**Density of states near the Fermi level and phonon-limited resistivity at 300 K: results for crystals that contain titanium**

Here are the calculated density of states near the Fermi level and phonon-limited resistivity at 300 K of 13 crystals that contain titanium. Method: PBEsol, run in the unnamed code.

```json
[
  {"crystal": "TiPd2 (Immm)", "DOS within 0.2 eV of the Fermi level (states/eV per atom)": 0.6, "resistivity from phonons at 300 K (μΩ cm)": 14},
  {"crystal": "Ti4C3N (Pm-3m)", "DOS within 0.2 eV of the Fermi level (states/eV per atom)": 0.2, "resistivity from phonons at 300 K (μΩ cm)": 15},
  {"crystal": "TiN (NiAs type)", "DOS within 0.2 eV of the Fermi level (states/eV per atom)": 0.4, "resistivity from phonons at 300 K (μΩ cm)": 18},
  {"crystal": "TiTaV2Si4 (Pmm2)", "DOS within 0.2 eV of the Fermi level (states/eV per atom)": 0.5, "resistivity from phonons at 300 K (μΩ cm)": 19},
  {"crystal": "Ti2N (rutile)", "DOS within 0.2 eV of the Fermi level (states/eV per atom)": 0.5, "resistivity from phonons at 300 K (μΩ cm)": 21},
  {"crystal": "Ti3WSi4 (Pmm2)", "DOS within 0.2 eV of the Fermi level (states/eV per atom)": 0.5, "resistivity from phonons at 300 K (μΩ cm)": 22},
  {"crystal": "Ti2Si (P-62m)", "DOS within 0.2 eV of the Fermi level (states/eV per atom)": 0.6, "resistivity from phonons at 300 K (μΩ cm)": 28},
  {"crystal": "ZrTi2C (Cmmm)", "DOS within 0.2 eV of the Fermi level (states/eV per atom)": 0.9, "resistivity from phonons at 300 K (μΩ cm)": 29},
  {"crystal": "Ti6SiGe2 (P-62m)", "DOS within 0.2 eV of the Fermi level (states/eV per atom)": 0.5, "resistivity from phonons at 300 K (μΩ cm)": 29},
  {"crystal": "Ti3Au (Pm-3n)", "DOS within 0.2 eV of the Fermi level (states/eV per atom)": 1.0, "resistivity from phonons at 300 K (μΩ cm)": 35},
  {"crystal": "Ti3Cu2Mo (P-3m1)", "DOS within 0.2 eV of the Fermi level (states/eV per atom)": 1.1, "resistivity from phonons at 300 K (μΩ cm)": 40},
  {"crystal": "Ti3MoSi2 (P-3m1)", "DOS within 0.2 eV of the Fermi level (states/eV per atom)": 0.7, "resistivity from phonons at 300 K (μΩ cm)": 63},
  {"crystal": "Ti3MoGe2 (P-3m1)", "DOS within 0.2 eV of the Fermi level (states/eV per atom)": 0.7, "resistivity from phonons at 300 K (μΩ cm)": 67}
]
```

The density of states near the Fermi level and the phonon-limited resistivity at 300 K mostly go together: a higher density of states near the Fermi level usually means a higher phonon-limited resistivity at 300 K. TiPd2 is an exception. Its density of states near the Fermi level is higher than that of TiTaV2Si4 (0.6 states/eV per atom against 0.5 states/eV per atom), but its phonon-limited resistivity at 300 K is lower (14 μΩ cm against 19 μΩ cm).

The 3 crystals that contain nitrogen have a mean density of states near the Fermi level of 0.4 states/eV per atom. For the others, the mean is 0.7 states/eV per atom. Ti3Cu2Mo has the highest density of states near the Fermi level, at 1.1 states/eV per atom. Ti4C3N has the lowest density of states near the Fermi level, at 0.2 states/eV per atom.